This section reports the degree of spin polarisation near the Fermi level and maximum atomic spin moment of 6 crystals of space group P3m1. The values were calculated with SIESTA 5.4.2, using optB88-vdW. Prior to these calculations, the structures had been relaxed using PBEsol. No calculation is involved in the mean atomic mass, which is determined by the formula.

| crystal | degree of spin polarisation (%) | max. spin moment of an atom (μB) | mean atomic mass (u) |
|---|---|---|---|
| CoNiPt | 70.6 | 1.78 | 104 |
| CoNiPd | 72.5 | 1.78 | 75 |
| CoNiCu | 67.0 | 1.53 | 60 |
| FeCoNi | 64.2 | 2.45 | 58 |
| Zr3V3C4 | 19.1 | 0.86 | 47 |
| TiNbCrN3 | 11.3 | 2.18 | 39 |

The maximum atomic spin moments range from 0.86 μB for Zr3V3C4 to 2.45 μB for FeCoNi. When the maximum atomic spin moment is compared with the degree of spin polarisation near the Fermi level across the table, no systematic trend emerges.